**Calculated elastic constant C33 and minimum optical phonon frequency of crystals of space group P6_3mc**

Calculations with PET-OMat-S, carried out in UPET, yielded the elastic constant C33 and minimum optical phonon frequency of the 8 crystals of space group P6_3mc shown in the table.

```
crystal    C33 (GPa)  min. optical phonon at Γ (cm⁻¹)
TiNbC2         309.4                           111.32
SnC            272.9                            78.86
TiCrAlC        262.2                            97.84
Sc5C3N         167.5                            54.15
In5C3N         144.3                            31.22
AlGaInSb3       91.3                            23.82
SrYMg4          55.4                            58.61
BaSrMg4         39.7                            38.07
```

The highest elastic constant C33 in the table is found for TiNbC2 (309.4 GPa), the lowest for BaSrMg4 (39.7 GPa). Crystals with a higher minimum optical phonon frequency tend to have a higher elastic constant C33 as well. One departure is seen for SrYMg4, whose minimum optical phonon frequency of 58.61 cm⁻¹ is higher than the 31.22 cm⁻¹ of In5C3N, while its elastic constant C33 of 55.4 GPa is lower than the 144.3 GPa of In5C3N.